Crystals that contain manganese: density of states near the Fermi level and maximum atomic spin moment

For 9 crystals that contain manganese, the density of states near the Fermi level and maximum atomic spin moment were calculated with LDA in VASP and are given below. Structure relaxation was done separately, with PBE, before these calculations. The column for mean atomic mass is derived from the formula alone.

```
crystal	DOS within 0.2 eV of the Fermi level (states/eV per atom)	mean atomic mass (u)	max. spin moment of an atom (μB)
Zr3Hf4Mn (Pmm2)	1.06	130	3.086
MnFeCoNi (P4mm)	1.03	57	3.183
MnCoS2 (R-3m)	0.85	44	3.756
Mn3Ni3SbP2 (P-6)	0.71	58	2.248
MnRuAs (P-62m)	0.63	77	3.442
MnCdTeSe (P3m1)	0.47	93	4.082
MnAl2B6 (R-3m)	0.37	19	0.859
Sc2Mn2N3Cl3 (P-6m2)	0.23	35	3.684
TiMnPb2O6 (P4/mmm)	0.18	61	2.656
```

MnCdTeSe marks the upper end of the maximum atomic spin moment range with 4.082 μB, and MnAl2B6 the lower end with 0.859 μB. There is no clear relation between maximum atomic spin moment and mean atomic mass in this table.